Table of change in volume per atom, maximum gap near the Fermi level and maximum atomic spin moment for point defects in crystals that contain oxygen

The change in volume per atom, maximum gap near the Fermi level and maximum atomic spin moment were calculated for 9 point defects in crystals that contain oxygen. The method is PBEsol. The program is VASP.

```
crystal    crystal structure                                                             defect  change in volume (%)  max. gap near the Fermi level (eV)  max. spin moment of an atom (μB)
BiFeO3                   R3c                                         Mg-doped, cell of 30 atoms                 −4.12                                 0.3                              3.61
MgZnCdO3                  Cm                                                             25% Ag                 −1.20                                 0.4                              0.31
K2NiO2                I4/mmm  Sr-doped, −1% biaxial strain in the (001) plane, cell of 25 atoms                 −1.01                                 0.6                              1.14
MgZnO2                 P-6m2                                                            6.25% N                  0.17                                 0.8                              0.27
MgCdSn2O6                 R3                                         Au-doped, cell of 40 atoms                  2.38                                 0.9                              0.51
Ga2O3                   C2/m                                                            5.56% N                  0.74                                 1.1                              0.56
SiGeO4                Pmn2_1                                                            12.5% N                  1.63                                 1.5                              0.56
HfO2                P2_12_12                                                            12.5% N                  1.34                                 2.0                              0.51
ScAl3O6                   R3                                                            8.33% N                  1.22                                 3.5                              0.49
```

The change in volume per atom is largest for Au-doped MgCdSn2O6 (2.38 %) and smallest for Mg-doped BiFeO3 (−4.12 %). Crystals with a larger change in volume per atom mostly have a larger maximum gap near the Fermi level. One exception is Au-doped MgCdSn2O6. It has a larger change in volume per atom than ScAl3O6 with 8.33% N (2.38 % against 1.22 %), but a smaller maximum gap near the Fermi level (0.9 eV against 3.5 eV).